Exercise: maximum shift of a host atom and outward shift of the neighbours for titanium vacancies in crystals that contain nitrogen

The table holds calculated maximum shift of a host atom and outward shift of the neighbours for 9 titanium vacancies in crystals that contain nitrogen. The method was GFN1-xTB, and the program was tblite.

```
crystal    crystal structure                                                                                defect  max. shift of a host atom (Å)  mean outward shift of neighbours (Å)
Ti4CN3                 Pm-3m                                    Ti vacancy (next to 2 C and 4 N), cell of 31 atoms                           0.09                                  0.07
Ti6CN5                  Cmmm                                            Ti vacancy (site 4 of 4), cell of 23 atoms                           0.11                                  0.07
Ti4C3N                  R-3m                                            Ti vacancy (next to 6 C), cell of 31 atoms                           0.08                                  0.08
Ti2CN                   C2/m                                    Ti vacancy (next to 4 C and 2 N), cell of 31 atoms                           0.12                                  0.08
HfTi3N4               P4/mmm                                            Ti vacancy (site 1 of 2), cell of 31 atoms                           0.17                                  0.10
Ti3CN2                  Immm                                            Ti vacancy (site 2 of 2), cell of 29 atoms                           0.13                                  0.10
Ti5C2N3                 R-3m                                            Ti vacancy (site 2 of 3), cell of 39 atoms                           0.13                                  0.13
HfTi3C2N2               Pmmm                                    Ti vacancy (next to 2 C and 4 N), cell of 31 atoms                           0.25                                  0.15
HfTi3CN3                 R3m  Ti vacancy (site 1 of 3), +4.5% biaxial strain in the (0001) plane, cell of 31 atoms                           0.18                                  0.17
```

The maximum shift of a host atom ranges from 0.08 Å for the Ti vacancy in Ti4C3N to 0.25 Å for the Ti vacancy in HfTi3C2N2. The maximum shift of a host atom and the outward shift of the neighbours mostly rise together. A crystal with a larger maximum shift of a host atom usually has a larger outward shift of the neighbours. Compare the Ti vacancy in Ti6CN5 and the Ti vacancy in Ti4C3N. The maximum shift of a host atom is larger for the Ti vacancy in Ti6CN5, 0.11 Å against 0.08 Å. Still, the outward shift of the neighbours of the Ti vacancy in Ti6CN5 is smaller, 0.07 Å against 0.08 Å. Take the 3 crystals that contain hafnium. Their maximum shift of a host atom is 0.20 Å on average. The remaining crystals average 0.11 Å.